Here are the formation energy and volume per atom of 12 crystals that contain thulium, as obtained from PBE calculations with VASP. The mean atomic mass is not a calculated result. It follows directly from the chemical formula. Calculations of this kind do not show whether all of these crystals can be made, and some of them exist only on paper.

| crystal | structure | formation energy (eV/atom) | mean atomic mass (u) | volume per atom (Å³) |
|---|---|---|---|---|
| Tm2V17B2 | C2/m | 0.070 | 58.36 | 14.8 |
| Tb2TmAl8Co3 | Immm | -0.449 | 62.82 | 17.7 |
| Tm5V21B4 | P6/mmm | 0.018 | 65.26 | 15.2 |
| TmScNiSi2 | C2/m | -0.833 | 65.75 | 17.2 |
| Tm2Hf2V4Si7 | I4/mmm | -0.601 | 73.01 | 16.2 |
| Tm2CrC2 | Pnma | -0.343 | 82.78 | 15.3 |
| Tm4FeSeS6 | Cm | -1.957 | 83.57 | 21.3 |
| Tm5Ni2B3 | R-3m | 0.057 | 99.45 | 18.8 |
| ErTmCo2As2 | P6_3/mmc | -0.843 | 100.65 | 17.8 |
| Tm2In8Ni | P4/mmm | -0.299 | 119.56 | 23.3 |
| Tm6GaNi2 | Immm | -0.397 | 133.41 | 23.4 |
| Tm6InCo2 | Immm | -0.299 | 138.47 | 24.1 |

Tm6InCo2 has the largest volume per atom in the table at 24.1 Å³, and Tm2V17B2 the smallest volume per atom at 14.8 Å³. There is a tendency for the mean atomic mass to be higher where the volume per atom is larger. An exception to this is Tb2TmAl8Co3 compared with Tm2CrC2. Its volume per atom is larger (17.7 Å³ against 15.3 Å³), and still its mean atomic mass (62.82 u) is lower than that of Tm2CrC2 (82.78 u).